**Calculated substitution energy and maximum atomic spin moment for point defects in crystals that contain oxygen**

Here are 8 point defects in crystals that contain oxygen with their substitution energy and maximum atomic spin moment. The values come from r2SCAN calculations run in VASP.

| crystal | crystal structure | defect | substitution energy (eV) | max. spin moment of an atom (μB) |
|---|---|---|---|---|
| MoO2 | fluorite | P-doped, cell of 48 atoms | 7.2 | 1.788 |
| TiO2 | I4_1/amd | K-doped, cell of 30 atoms | 12.0 | 0.749 |
| LaAlO3 | R-3c | Pd-doped, cell of 40 atoms | 8.8 | 0.650 |
| GeSn3O8 | Pmmm | N-doped, cell of 24 atoms | 4.7 | 0.623 |
| Li2SiO3 | Cmc2_1 | Al-doped, cell of 36 atoms | 2.6 | 0.362 |
| ScGaCu2O4 | P-3m1 | Hg-doped, cell of 32 atoms | 4.9 | 0.094 |
| Sr2ZnMoO6 | I4/m | V-doped, cell of 40 atoms | 1.0 | 0.092 |
| Na3BiO4 | P2/c | Ag-doped, cell of 32 atoms | 3.0 | 0.019 |

K-doped TiO2 has the highest substitution energy in the table at 12.0 eV, and V-doped Sr2ZnMoO6 the lowest at 1.0 eV. Crystals with a larger maximum atomic spin moment mostly have a higher substitution energy as well, though not in every case. This does not hold for P-doped MoO2 and K-doped TiO2, though: the maximum atomic spin moment of P-doped MoO2 is larger (1.788 μB compared with 0.749 μB), yet its substitution energy is lower than that of K-doped TiO2 (7.2 eV compared with 12.0 eV). For the defect energies, atoms are exchanged with the pure elements, and the defects carry no charge.